Values of densities of states near the Fermi level for 9 crystals that contain germanium are given below. They were calculated with VASP at the r2SCAN+rVV10 level. Relaxation of the structures was done earlier with r2SCAN, not with the method used here. Mean atomic masses are given from the formula and are not calculation results.

| crystal | mean atomic mass (u) | DOS within 0.2 eV of the Fermi level (states/eV per atom) |
|---|---|---|
| PdIrGe (P4/nmm) | 124 | 0.62 |
| In2GeTe4 (I-4m2) | 116 | 0.53 |
| TiPtGe2 (Pmc2_1) | 97 | 0.50 |
| ZrHfSiGe (Pm) | 93 | 0.29 |
| MoSiGe (Fdd2) | 66 | 0.24 |
| SrZn2Ge2 (I4/mmm) | 73 | 0.18 |
| Si2GeSnN4 (I-4) | 38 | 0.14 |
| WMoSi3Ge (Amm2) | 73 | 0.07 |
| Na6ZnGe2 (C2/m) | 39 | 0.04 |

In most cases, the crystal with the higher mean atomic mass also has the higher density of states near the Fermi level. The tendency does not hold for WMoSi3Ge and MoSiGe. Here WMoSi3Ge has the higher mean atomic mass, 73 u against 66 u, but a lower density of states near the Fermi level, 0.07 states/eV per atom against 0.24 states/eV per atom. PdIrGe has the highest density of states near the Fermi level in the table, at 0.62 states/eV per atom. Na6ZnGe2 has the lowest, at 0.04 states/eV per atom.